We calculated the density, mean nearest-neighbour distance and formation energy of 12 crystals of three elements. The method was MACE-MPA-0, and the program was MACE 0.3.16. The results are in the table.

| crystal | structure | density (g/cm³) | mean nearest-neighbour distance (Å) | formation energy (eV/atom) |
|---|---|---|---|---|
| ZrSi4Ge5 | R3m | 4.122 | 2.428 | 0.0945 |
| AlCoAg | I4mm | 7.633 | 2.523 | -0.0774 |
| TiTaMo2 | P2/m | 10.655 | 2.715 | -0.0913 |
| TlPt5As | P4/mmm | 17.436 | 2.630 | -0.1413 |
| W2Si3Ge | Amm2 | 10.433 | 2.614 | -0.2412 |
| CeNi4Sn | Cmmm | 8.782 | 2.545 | -0.3693 |
| TiTaGe | P-62m | 10.361 | 2.600 | -0.4980 |
| PdPb2O3 | Immm | 9.748 | 2.250 | -0.9137 |
| Er3AlN | Pm-3m | 8.543 | 2.558 | -0.9684 |
| MgTiN2 | I-42d | 3.257 | 1.981 | -1.2871 |
| Hf2TiO6 | I4/mmm | 8.874 | 2.153 | -3.3947 |
| Sc2TiO5 | Cmc2_1 | 3.523 | 1.974 | -3.5372 |

A larger mean nearest-neighbour distance generally went with a higher density. This was a tendency, not a strict rule. AlCoAg went against this. Its mean nearest-neighbour distance was larger than that of Hf2TiO6 (2.523 Å against 2.153 Å). Yet its density was lower: 7.633 g/cm³ against 8.874 g/cm³. Compare TlPt5As with W2Si3Ge. Their mean nearest-neighbour distance values were close, 2.630 Å and 2.614 Å. Their density values, 17.436 g/cm³ and 10.433 g/cm³, were clearly apart. The mean nearest-neighbour distance ranged from 1.974 Å for Sc2TiO5 to 2.715 Å for TiTaMo2.